Crystals that contain carbon: volume per atom and density

This table holds 8 crystals that contain carbon. The volume per atom and density shown for each were calculated with r2SCAN in VASP.

| crystal | structure | volume per atom (Å³) | density (g/cm³) |
|---|---|---|---|
| Si8SnC | R3m | 19.425 | 3.04 |
| Si4SnC3 | Pm | 13.531 | 4.10 |
| GeC | Pm | 12.533 | 5.61 |
| ZrTa2C3 | C2/m | 11.700 | 11.57 |
| WSiC2 | P-4m2 | 11.693 | 8.38 |
| Ta6WC7 | C2/m | 11.042 | 14.54 |
| TaMo2CN2 | Amm2 | 10.437 | 10.95 |
| B13C2 | R-3m | 7.423 | 2.45 |

Density does not follow volume per atom here in any way I can make out. Mean atomic mass in u, divided by volume per atom in Å³, and multiplied by 1.6605: that is the density in g/cm³. No crystal in the table has a volume per atom above that of Si8SnC (19.425 Å³) or below that of B13C2 (7.423 Å³).